Here are 14 sheets that contain selenium with their band gap and mean nearest-neighbour distance, calculated with PBE+rVV10L using VASP 6.6.1.

```
crystal	band gap (eV)	mean nearest-neighbour distance (Å)
VSnSe4	0.0	2.5553
TaSbSe4	0.0	2.6318
NbSbSe4	0.0	2.6345
TaSe2	0.0	2.6101
Ta2SiSe2	0.0	2.5675
ZrVSe4	0.0	2.5690
VSbSe4	0.0	2.5609
ZrSe2	0.4	2.7003
InSbTe2Se	0.5	2.9452
TiSe2	0.5	2.5812
BiSbTe2Se	0.7	3.0268
Sn2SeS	0.9	2.6804
MoSe2	1.5	2.5377
WSe2	1.6	2.5424
```

Looking at mean nearest-neighbour distance, BiSbTe2Se comes out highest at 3.0268 Å and MoSe2 lowest at 2.5377 Å. Between the mean nearest-neighbour distance and the band gap there is no clear connection in these results. For VSnSe4 and MoSe2, a similar mean nearest-neighbour distance (2.5553 Å, 2.5377 Å) goes with a clearly different band gap (0.0 eV, 1.5 eV).